### Notes on formation energy and density of states near the Fermi level in crystals of space group P4/mmm

The table lists formation energy and density of states near the Fermi level for 8 crystals of space group P4/mmm, all calculated with r2SCAN+rVV10 in the unnamed code.

```
crystal    formation energy (eV/atom)  DOS within 0.2 eV of the Fermi level (states/eV per atom)
Ca2TaBiO6                      −2.373                                                       0.10
InCuSn2                         0.288                                                       0.40
Ti2InW                         −0.234                                                       0.58
ZnPd5Se                        −0.349                                                       0.26
Ba2VInO6                       −2.690                                                       0.08
IrW                            −0.290                                                       0.39
Sr2HfNbO6                      −3.390                                                       0.24
In2Rh                          −0.410                                                       0.46
```

Of all entries, InCuSn2 shows the highest formation energy (0.288 eV/atom) and Sr2HfNbO6 the lowest (−3.390 eV/atom). On the whole, crystals with a higher density of states near the Fermi level also have a higher formation energy, though not without exception. Compare In2Rh with IrW: In2Rh has the higher density of states near the Fermi level (0.46 states/eV per atom against 0.39 states/eV per atom) but the lower formation energy (−0.410 eV/atom against −0.290 eV/atom). Taking only the 3 crystals that contain oxygen gives a mean formation energy of −2.818 eV/atom. All other entries give −0.199 eV/atom.